Computed transverse speed of sound, bulk modulus and band gap of crystals of space group C2 that contain phosphorus

We calculated transverse speed of sound, bulk modulus and band gap for 6 crystals of space group C2 that contain phosphorus with PBEsol in the unnamed plane-wave code, and the results are collected in the table below.

\begin{tabular}{lrrr}
\hline
crystal & transverse speed of sound (km/s) & bulk modulus (GPa) & band gap (eV) \\
\hline
Mg2Si2AsP3 & 3.4 & 71.8 & 1.106 \\
Mg2Ge2As3P & 2.6 & 59.4 & 0.928 \\
Cd2Ge2AsP3 & 2.7 & 70.1 & 0.521 \\
Cd2Si2AsP3 & 3.0 & 78.6 & 1.163 \\
Cd2Sn2AsP3 & 2.4 & 62.1 & 0.150 \\
Zn3SiGe2P6 & 3.6 & 86.7 & 0.316 \\
\hline
\end{tabular}

For bulk modulus, the range runs from 59.4 GPa for Mg2Ge2As3P up to 86.7 GPa for Zn3SiGe2P6. Sorting by bulk modulus mostly sorts by transverse speed of sound as well: crystals with a higher bulk modulus generally show a higher transverse speed of sound. The trend breaks for Cd2Si2AsP3 and Mg2Si2AsP3. With 78.6 GPa against 71.8 GPa, the bulk modulus of Cd2Si2AsP3 is higher, while its transverse speed of sound of 3.0 km/s is lower than the 3.4 km/s of Mg2Si2AsP3. The series Cd2Si2AsP3 78.6 GPa, Cd2Ge2AsP3 70.1 GPa, Cd2Sn2AsP3 62.1 GPa swaps one element for the next one down its group, and the bulk modulus goes down each time. The 3 crystals that contain silicon have a mean bulk modulus of 79.0 GPa, against 63.9 GPa for the rest.